Band gaps of crystals with the wurtzite structure

This table covers 16 crystals with the wurtzite structure. Its columns give the band gaps, computed with r2SCAN0 using VASP. All structures had already been relaxed with PBEsol. The values here were calculated on those structures. The mean atomic mass is given by the composition. The calculations do not produce it.

```
crystal,mean atomic mass (u),band gap (eV)
CdTe,120.00,2.616
CdSe,95.69,2.617
AlP,28.98,3.581
ZnS,48.72,4.620
CdS,72.23,3.265
MgTe,75.95,4.370
AlN,20.49,6.643
MgS,28.18,5.641
CuBr,71.72,3.217
GaN,41.87,4.222
ZnTe,96.49,3.376
CuCl,49.50,3.447
BN,12.41,7.617
AlAs,50.95,3.320
CuI,95.22,3.804
AlSb,74.37,2.555
```

Now compare the band gap with the mean atomic mass. Crystals whose band gap is larger mostly have a lower mean atomic mass. This is a tendency, not a strict rule. Compare MgTe with CuCl. The band gap is 4.370 eV for MgTe and 3.447 eV for CuCl. The mean atomic mass is 75.95 u for MgTe and 49.50 u for CuCl. So here the trend breaks, since the mean atomic mass of MgTe is higher. Compare ZnTe and AlAs. Their band gap is nearly the same, 3.376 eV and 3.320 eV. Their mean atomic mass is clearly different, 96.49 u and 50.95 u. Take this series: AlN 6.643 eV, AlP 3.581 eV, AlAs 3.320 eV, AlSb 2.555 eV. One element steps down its group. With each step the band gap decreases. In the table, BN has the largest band gap. That value is 7.617 eV. At the other end sits AlSb, with 2.555 eV.